Here we compare 9 crystals of space group R3m. We calculate their volume per atom, band gap, minimum optical phonon frequency and maximum zone-centre phonon frequency without LO shift with LDA, using the unnamed plane-wave code.

```json
[
  {"crystal": "InTe", "volume per atom (Å³)": 33.569, "band gap (eV)": 0.16, "min. optical phonon at Γ (cm⁻¹)": 34.5, "max. phonon at Γ, no LO shift (cm⁻¹)": 205},
  {"crystal": "ZnSnSe2", "volume per atom (Å³)": 25.418, "band gap (eV)": 0.25, "min. optical phonon at Γ (cm⁻¹)": 38.4, "max. phonon at Γ, no LO shift (cm⁻¹)": 250},
  {"crystal": "Al3InSb4", "volume per atom (Å³)": 29.675, "band gap (eV)": 0.80, "min. optical phonon at Γ (cm⁻¹)": 32.6, "max. phonon at Γ, no LO shift (cm⁻¹)": 326},
  {"crystal": "ZrRuSiN", "volume per atom (Å³)": 13.670, "band gap (eV)": 0.00, "min. optical phonon at Γ (cm⁻¹)": 107.4, "max. phonon at Γ, no LO shift (cm⁻¹)": 451},
  {"crystal": "Al2InBSb4", "volume per atom (Å³)": 26.908, "band gap (eV)": 0.00, "min. optical phonon at Γ (cm⁻¹)": 31.9, "max. phonon at Γ, no LO shift (cm⁻¹)": 539},
  {"crystal": "ZrTaSiN", "volume per atom (Å³)": 14.106, "band gap (eV)": 0.00, "min. optical phonon at Γ (cm⁻¹)": 127.0, "max. phonon at Γ, no LO shift (cm⁻¹)": 554},
  {"crystal": "Al2InBAs4", "volume per atom (Å³)": 21.254, "band gap (eV)": 0.00, "min. optical phonon at Γ (cm⁻¹)": 41.8, "max. phonon at Γ, no LO shift (cm⁻¹)": 630},
  {"crystal": "Al2InBP4", "volume per atom (Å³)": 18.958, "band gap (eV)": 0.34, "min. optical phonon at Γ (cm⁻¹)": 55.5, "max. phonon at Γ, no LO shift (cm⁻¹)": 729},
  {"crystal": "BaSrTi2O6", "volume per atom (Å³)": 11.866, "band gap (eV)": 1.99, "min. optical phonon at Γ (cm⁻¹)": 79.0, "max. phonon at Γ, no LO shift (cm⁻¹)": 816}
]
```

Across the table, the maximum zone-centre phonon frequency without LO shift and the band gap vary without a clear pattern between them.